# Table of calculated shear modulus, elastic constant C11 and longitudinal speed of sound for crystals of three elements

Listed below are the shear modulus, elastic constant C11 and longitudinal speed of sound of 9 crystals of three elements, as calculated with PBEsol using CP2K 2026.2.

```
crystal      structure  shear modulus (GPa)  C11 (GPa)  longitudinal speed of sound (km/s)
Zr3VC4           Pm-3m               175.75      520.0                                8.60
V2FeMo         Heusler               117.47      476.1                                7.04
NbFeSb    half-Heusler                83.46      333.5                                5.79
CdNi3C           Pm-3m                72.76      353.8                                5.87
ZnSnN2            P3m1                59.73      223.9                                5.75
SrPtSi3           I4mm                57.82      174.2                                5.27
SrPtSn3           I4mm                16.50       86.8                                3.32
SnSO             P2_13                16.39      115.4                                4.54
Bi2SbTe3         P-3m1                15.97       89.5                                3.02
```

The longitudinal speed of sound is highest for Zr3VC4 (8.60 km/s) and lowest for Bi2SbTe3 (3.02 km/s). The longitudinal speeds of sound and elastic constants C11 in the table are broadly correlated: crystals with a higher longitudinal speed of sound mostly show a higher elastic constant C11. An exception to this trend is SrPtSn3: its longitudinal speed of sound is higher than that of Bi2SbTe3 (3.32 km/s vs 3.02 km/s), yet its elastic constant C11 is lower (86.8 GPa vs 89.5 GPa).